Calculations with MACE-MPA-0, run in MACE, gave the shear modulus, transverse speed of sound, density and longitudinal speed of sound of 11 crystals that contain nickel, which are listed in the table.

```
crystal       structure  shear modulus (GPa)  transverse speed of sound (km/s)  density (g/cm³)  longitudinal speed of sound (km/s)
Ca2MgNi3H9        P-3m1                   51                               3.7              3.8                                 6.5
Ti5Ni3           P4/mmm                   38                               2.5              6.0                                 5.6
Ti3Ni5             Amm2                   51                               2.7              7.2                                 5.6
FeNiB              Ima2                  119                               3.9              7.8                                 7.1
FeCoNi2B2          Fmm2                  116                               3.8              8.0                                 7.1
MnFeNi             Fmm2                   75                               3.0              8.2                                 5.1
MnNi2Mo            Pmmm                   87                               3.1              8.9                                 5.7
Fe6NiPt          P4/mmm                   64                               2.6              9.8                                 5.4
NiPd          NiAs type                   71                               2.6             10.2                                 5.1
Ti5Ni4Pt4Ge3         Pm                   38                               1.9             10.5                                 4.3
Fe3NiPt            P2/c                   43                               2.0             11.0                                 4.5
```

Fe3NiPt gave the highest density of all the crystals listed (11.0 g/cm³), and Ca2MgNi3H9 gave the lowest density (3.8 g/cm³). Crystals with a higher longitudinal speed of sound mostly had a lower density. FeCoNi2B2 did not follow this tendency. Its longitudinal speed of sound was higher than that of Ti5Ni3 (7.1 km/s against 5.6 km/s), yet its density was higher, at 8.0 g/cm³ against 6.0 g/cm³. With a longitudinal speed of sound of 5.6 km/s for Ti5Ni3 and 5.7 km/s for MnNi2Mo, the two crystals were close in longitudinal speed of sound, yet their density came out clearly apart, at 6.0 g/cm³ and 8.9 g/cm³.